Comparing density of states near the Fermi level and maximum atomic spin moment across crystals of two elements

I calculated the density of states near the Fermi level and maximum atomic spin moment of 12 crystals of two elements with LDA (VWN). The program used was FLEUR. The results are collected in the table. Before these calculations, all structures were relaxed with PBEsol. The mean atomic mass is not a calculated result. It follows directly from the chemical formula.

```
crystal    structure  DOS within 0.2 eV of the Fermi level (states/eV per atom)  max. spin moment of an atom (μB)  mean atomic mass (u)
GdAs       rock salt                                                       0.11                              6.93                116.09
MnFe7           Cmmm                                                       1.09                              2.13                 55.73
GdN        NiAs type                                                       0.05                              6.90                 85.63
Co3Pd           R-3m                                                       1.14                              1.74                 70.80
CoAg         WC type                                                       1.32                              1.73                 83.40
TaCo2    cubic Laves                                                       1.54                              0.00                 99.61
CoIr           P-3m1                                                       1.01                              1.55                125.58
Ru3Si          Fm-3m                                                       1.49                              0.75                 82.82
Fe2Pd      CdI2 type                                                       1.16                              2.66                 72.70
CrSb       NiAs type                                                       0.64                              2.39                 86.88
MnFe2      CdI2 type                                                       1.64                              0.00                 55.54
Fe2Co3          C2/m                                                       1.40                              2.32                 57.70
```

When the density of states near the Fermi level is higher, the maximum atomic spin moment is usually smaller. The trend does not hold for Fe2Co3 and CoIr. Fe2Co3 has a density of states near the Fermi level of 1.40 states/eV per atom, while CoIr has 1.01 states/eV per atom. However, Fe2Co3 has a maximum atomic spin moment of 2.32 μB, which is larger than the 1.55 μB of CoIr.